### Table of density, mean nearest-neighbour distance and Young's modulus for crystals of space group F-43m

This entry collects density, mean nearest-neighbour distance and Young's modulus of 11 crystals of space group F-43m, each obtained with PET-MAD-S 1.6 in UPET.

| crystal | density (g/cm³) | mean nearest-neighbour distance (Å) | Young's modulus (GPa) |
|---|---|---|---|
| CsKSnCl6 | 3.11 | 2.7128 | 18 |
| CsKTeCl6 | 3.06 | 2.8016 | 18 |
| CsRbLiInCl6 | 3.41 | 2.7544 | 36 |
| LuYZnOs | 10.83 | 2.9576 | 95 |
| Zn4SO7 | 4.90 | 1.7658 | 93 |
| Cu4AgSn | 9.37 | 2.6096 | 109 |
| InCu4Sn | 9.03 | 2.6552 | 83 |
| YMgScOs | 7.10 | 2.9804 | 85 |
| Zn4TeO7 | 5.28 | 1.9230 | 93 |
| GaW4Se8 | 8.91 | 2.4497 | 125 |
| Zn4SeO7 | 5.10 | 1.8490 | 86 |

The series Zn4SO7 93 GPa, Zn4SeO7 86 GPa, Zn4TeO7 93 GPa replaces one element by the next in its group, but the Young's modulus shows no steady direction. Crystals with a higher density mostly have a higher Young's modulus as well, though not without exception. The tendency does not hold for InCu4Sn and Zn4SO7. With a higher density (9.03 g/cm³ against 4.90 g/cm³), InCu4Sn still has a lower Young's modulus (83 GPa against 93 GPa). Averaged over the 3 crystals that contain chlorine, the Young's modulus is 24 GPa, compared with 96 GPa for the rest.